For 12 films that contain strontium I have computed the mean nearest-neighbour distance and surface energy with PET-OMAD-S, using UPET 0.3.1. The results are collected in the table below.

| crystal | crystal structure | film | mean nearest-neighbour distance (Å) | surface energy (J/m²) |
|---|---|---|---|---|
| SrMgCuSb2(11-20) | P3m1 | 8.9 Å | 2.756 | 0.501 |
| SrPd2As2(100) | P4/nmm | 8.8 Å | 2.615 | 0.747 |
| CsSrBr3(100) | Pnma | 16.8 Å | 3.077 | 0.198 |
| SrZnCdAs2(11-20) | P3m1 | 6.5 Å | 2.627 | 0.627 |
| SrSnP(100) | P4/nmm | 4.3 Å | 2.586 | 0.690 |
| SrAl2Si2(11-20) | P-3m1 | 10.4 Å | 2.607 | 0.914 |
| BaSrCa8(110) | P4/m | 18.6 Å | 3.839 | 0.495 |
| Rb5Sr2Bi3(100) | I4/mmm | 11.7 Å | 3.553 | 0.265 |
| SrGa2CdPd(110) | P4/nmm | 8.8 Å | 2.678 | 0.835 |
| SrCu2Sb2(100) | P4/nmm | 4.5 Å | 2.656 | 0.602 |
| BaSrZr2O6(100) | I-42m | 11.8 Å | 2.136 | 1.146 |
| SrAu2As2(100) | P4/nmm | 6.8 Å | 2.705 | 0.530 |

Looking down the table, I see that the crystals with a larger mean nearest-neighbour distance mostly show a lower surface energy. I note an exception in BaSrCa8(110) and CsSrBr3(100). Although BaSrCa8(110) has a larger mean nearest-neighbour distance (3.839 Å) than CsSrBr3(100) (3.077 Å), its surface energy of 0.495 J/m² is higher than the 0.198 J/m² found for CsSrBr3(100). SrGa2CdPd(110) and SrZnCdAs2(11-20) also run against the tendency: the mean nearest-neighbour distance is 2.678 Å for SrGa2CdPd(110) and 2.627 Å for SrZnCdAs2(11-20), yet the surface energy is 0.835 J/m² for SrGa2CdPd(110) and 0.627 J/m² for SrZnCdAs2(11-20), so the surface energy of SrGa2CdPd(110) is higher. No crystal in the table exceeds BaSrCa8(110) in mean nearest-neighbour distance (3.839 Å), and none falls below BaSrZr2O6(100) (2.136 Å).